Calculated minimum direct gaps for 13 crystals that contain oxygen follow. Method: HSE06, program: VASP. Geometry came from a prior PBE relaxation. Unlike the other columns, mean atomic mass is fixed by the formula.

\begin{tabular}{lrrr}
\hline
crystal & structure & mean atomic mass (u) & minimum direct gap (eV) \\
\hline
Si2CO6 & C2 & 18 & 8.2 \\
Na3TaH6O7 & R3 & 22 & 6.3 \\
CdSO4 & Pmn2\_1 & 35 & 5.2 \\
MgO & zinc blende & 20 & 5.1 \\
GeO2 & R32 & 35 & 5.1 \\
LiNbO3 & R3c & 30 & 4.9 \\
TiO2 & Fd-3m & 27 & 4.8 \\
HfTiMn2O6 & R3 & 43 & 3.6 \\
HfMn2SnO6 & R3 & 50 & 3.4 \\
GaInO3 & P6\_3/mmc & 47 & 3.1 \\
MgZn7O8 & Pm & 38 & 2.7 \\
La2ZnNiO6 & R-3 & 50 & 2.5 \\
Na2Pb6BiSbO12 & R-3 & 82 & 2.1 \\
\hline
\end{tabular}

Minimum direct gap ranges from 2.1 eV for Na2Pb6BiSbO12 to 8.2 eV for Si2CO6. A higher mean atomic mass generally goes with a smaller minimum direct gap, though not in every case. CdSO4 and TiO2 go against this tendency. CdSO4 has the higher mean atomic mass (35 u against 27 u), yet its minimum direct gap is larger: 5.2 eV against 4.8 eV. Not all of these crystals are known to be makeable. Some are purely hypothetical, and these calculations cannot tell which can be made.